Below are calculated elastic constant C44, minimum optical phonon frequency, elastic constant C33 and lattice parameter a for 8 crystals of space group P-6m2. Method: MEAM, program: LAMMPS.

| crystal | C44 (GPa) | min. optical phonon at Γ (cm⁻¹) | C33 (GPa) | a (Å) |
|---|---|---|---|---|
| FeCo9 | 69.2 | 45.01 | 350 | 2.5068 |
| Fe2CoNi | 59.4 | 95.52 | 341 | 2.5207 |
| CrNi3 | 53.8 | 98.47 | 336 | 2.5152 |
| Co5Pd3 | 60.2 | 43.51 | 332 | 2.6355 |
| Co5Cu | 67.4 | 68.85 | 309 | 2.5070 |
| MnCo3 | 58.0 | 96.11 | 300 | 2.5308 |
| Ti7V | 42.3 | 52.45 | 210 | 2.9108 |
| Al3Co | 45.3 | 105.06 | 132 | 2.8652 |

The highest elastic constant C44 belongs to FeCo9 (69.2 GPa), the lowest to Ti7V (42.3 GPa). There is a rough inverse trend. A larger lattice parameter a usually comes with a lower elastic constant C44. Co5Pd3 and CrNi3 go against this. Co5Pd3 has the larger lattice parameter a of the two (2.6355 Å against 2.5152 Å), yet its elastic constant C44 is higher: 60.2 GPa against 53.8 GPa. CrNi3 and Co5Cu are close in lattice parameter a, 2.5152 Å against 2.5070 Å. In elastic constant C44 they sit well apart, 53.8 GPa against 67.4 GPa.